## Crystals of space group I4/m that contain molybdenum and their calculated density and lattice parameter a

Listed below are the density and lattice parameter a of 8 crystals of space group I4/m that contain molybdenum, as calculated using EAM and the LAMMPS 22 Jul 2025 code. Unlike the other columns, the mean atomic mass is determined by the formula alone and is not a result of the calculations.

| crystal | density (g/cm³) | a (Å) | mean atomic mass (u) |
|---|---|---|---|
| W4Mo | 17.391 | 7.08 | 166.3 |
| Au4Mo | 17.095 | 6.45 | 176.8 |
| WMo4 | 11.989 | 7.06 | 113.5 |
| TaMo4 | 11.716 | 7.10 | 113.0 |
| Pd4Mo | 11.257 | 6.23 | 104.3 |
| Ag4Mo | 10.184 | 6.46 | 105.5 |
| Cu4Mo | 9.160 | 5.60 | 70.0 |
| TiMo4 | 9.005 | 7.10 | 86.3 |

Down the group, the lattice parameter a does not change monotonically: Cu4Mo 5.60 Å, Ag4Mo 6.46 Å, Au4Mo 6.45 Å. In the present data, the lattice parameter a gives no reliable indication of the mean atomic mass.